Minimum direct gaps of crystals that contain chlorine

For 13 crystals that contain chlorine, we compute the minimum direct gaps with HSE06@PBE, using GPAW, and collect the results in the table below. We first relax all structures with PBE and then carry out the calculations on them. Unlike the other columns, the mean atomic mass is not a calculated result but follows from the formula.

```
crystal,structure,mean atomic mass (u),minimum direct gap (eV)
K4P3Cl3,Cm,36,2.7
Na6CdCl8,Fm-3m,36,5.4
In5S5Cl,P2_1/m,70,2.1
CsKPtBr3Cl3,R3m,79,2.8
NaLiICl,R3m,48,4.2
BaCdCl2F2,R-3m,60,5.1
BaCaCl2F2,R-3m,48,5.4
Lu4PClO4,C2/m,83,1.3
LuBe2N2Cl,P-6m2,43,2.9
CsSnI2Cl,Pmmm,108,2.4
K2PdCl4,P4/mmm,47,3.1
Sb4PClO4,C2/m,62,0.7
Li6BrClO2,P4/mmm,19,6.2
```

The minimum direct gap and the mean atomic mass mostly move in opposite directions: a larger minimum direct gap usually comes with a lower mean atomic mass. The trend breaks for BaCdCl2F2 and K4P3Cl3. Although the minimum direct gap of BaCdCl2F2 is larger (5.1 eV, compared with 2.7 eV for K4P3Cl3), the mean atomic mass of BaCdCl2F2 is higher (60 u, compared with 36 u). We find a further exception in CsSnI2Cl and Sb4PClO4. Although CsSnI2Cl has the larger minimum direct gap (2.4 eV for CsSnI2Cl, 0.7 eV for Sb4PClO4), its mean atomic mass of 108 u is higher than the 62 u of Sb4PClO4. Taking the 3 crystals that contain phosphorus as one group, we obtain a mean minimum direct gap of 1.6 eV. The other crystals give 4.0 eV.